Computed mean nearest-neighbour distance and surface energy of films that contain scandium

Below are the mean nearest-neighbour distance and surface energy of 9 films that contain scandium, all calculated with rigid-ion Morse using LAMMPS.

```
crystal           crystal structure    film  mean nearest-neighbour distance (Å)  surface energy (J/m²)
Ba3Sc2O6(101)                I4/mmm   8.1 Å                               2.2409                    0.9
CuScO2(11-20)              P6_3/mmc   4.8 Å                               1.9142                    1.2
ScAlCu2O4(11-20)              P-3m1   7.5 Å                               1.8799                    1.1
Sc2TiSiO7(010)                   Cm   8.7 Å                               1.7522                    1.5
MgSc2GeO6(010)               P2_1/c  10.6 Å                               1.9183                    1.8
Sc2O3(0001)                    R-3c   9.6 Å                               2.0048                    3.1
Sc2Si2O7(110)                  C2/m  10.2 Å                               1.6913                    1.2
ScAl3O6(10-10)                P-3m1   5.4 Å                               1.8088                    1.8
ScAlO3(11-20)                   R-3   5.0 Å                               1.8493                    2.1
```

In this table, the surface energy and the mean nearest-neighbour distance show no clear relation. Of the crystals in the table, Sc2O3(0001) has the highest surface energy, at 3.1 J/m², and Ba3Sc2O6(101) has the lowest surface energy, at 0.9 J/m².